### Maximum atomic spin moment, surface energy and density of states near the Fermi level for films with (010) faces

The table lists the maximum atomic spin moment, surface energy and density of states near the Fermi level of 7 films with (010) faces. All values were calculated with PBEsol in VASP.

| crystal | crystal structure | film | max. spin moment of an atom (μB) | surface energy (J/m²) | DOS within 0.2 eV of the Fermi level (states/eV per atom) |
|---|---|---|---|---|---|
| CoNiPt(010) | Imm2 | 3.6 Å | 1.96 | 2.52 | 1.52 |
| MnW(010) | Cmmm | 10.7 Å | 1.72 | 3.17 | 1.05 |
| NbMn(010) | Cmmm | 8.9 Å | 1.61 | 2.20 | 1.09 |
| Co2Ge(010) | Pnma | 3.8 Å | 1.50 | 1.86 | 0.95 |
| MnMo(010) | Cmmm | 4.2 Å | 1.33 | 2.90 | 1.44 |
| FeNiB2(010) | P2_1/m | 9.0 Å | 1.23 | 3.28 | 0.53 |
| Co2Pd4Si3(010) | Amm2 | 10.3 Å | 0.77 | 2.24 | 0.67 |

A larger maximum atomic spin moment usually goes with a higher density of states near the Fermi level in this table. The trend fails for MnW(010) against MnMo(010). Maximum atomic spin moment: 1.72 μB and 1.33 μB. Density of states near the Fermi level: 1.05 states/eV per atom and 1.44 states/eV per atom. The density of states near the Fermi level of MnW(010) is lower despite the larger maximum atomic spin moment. Top of the range in density of states near the Fermi level: CoNiPt(010), 1.52 states/eV per atom. Bottom: FeNiB2(010), 0.53 states/eV per atom.